### Computed values of effective electron mass, electron affinity and ionisation energy for sheets that contain sulfur

This table records the effective electron mass, electron affinity and ionisation energy calculated for 9 sheets that contain sulfur. VASP 6.6.1 was used with r2SCAN throughout. The calculations used structures previously relaxed with PBE+D3(BJ).

```
crystal           form  electron mass (mₑ)  electron affinity (eV)  ionisation energy (eV)
WSeS          2 layers               0.561                    3.45                     4.7
WTeS      single layer               0.589                    3.47                     5.0
ScAgP2S6      2 layers               2.863                    4.13                     6.4
MoS2          2 layers               0.679                    4.26                     5.6
Pd3P2S8       3 layers               1.912                    4.76                     6.5
PtS2          3 layers               0.381                    4.91                     5.6
HfSeS     single layer               0.385                    5.01                     6.1
HfS2      single layer               0.433                    5.11                     6.7
HfSn2S6   single layer               0.616                    5.56                     6.9
```

The electron affinity ranged from 3.45 eV for WSeS to 5.56 eV for HfSn2S6. Crystals with a higher ionisation energy mostly had a larger electron affinity as well. One counterexample was ScAgP2S6, whose ionisation energy of 6.4 eV was higher than that of PtS2, at 5.6 eV. Its electron affinity, 4.13 eV, was nevertheless smaller than the 4.91 eV found for PtS2.